Using r2SCAN as implemented in VASP, we computed the refractive index at 589 nm, maximum zone-centre phonon frequency without LO shift and minimum optical phonon frequency of 8 crystals that contain oxygen, and the table shows them side by side.

| crystal | refractive index at 589 nm | max. phonon at Γ, no LO shift (cm⁻¹) | min. optical phonon at Γ (cm⁻¹) |
|---|---|---|---|
| SiO2 (P3_221) | 1.541 | 1166.06 | 133 |
| LaAlO3 (cubic perovskite) | 2.129 | 672.80 | 157 |
| SiPb6O8 (F-43m) | 2.363 | 831.89 | -26 |
| KNbO3 (R3m) | 2.375 | 591.51 | 187 |
| HfPbO3 (cubic perovskite) | 2.561 | 569.29 | -122 |
| Ca3SiO (Pm-3m) | 2.933 | 363.65 | 129 |
| WO3 (P4/ncc) | 3.024 | 1077.61 | -111 |
| TiGeO3 (cubic perovskite) | 3.239 | 582.69 | -242 |

A higher minimum optical phonon frequency generally goes with a lower refractive index at 589 nm here, although individual crystals may not follow it. KNbO3 and SiO2 do not fit the pattern. The minimum optical phonon frequency of KNbO3, 187 cm⁻¹, is higher than that of SiO2, 133 cm⁻¹, but its refractive index at 589 nm is higher: 2.375 versus 1.541. Across the table, refractive indices at 589 nm run from 1.541 for SiO2 to 3.239 for TiGeO3. In the table, negative phonon frequencies stand for imaginary ones. An imaginary frequency means the structure is not stable in this form.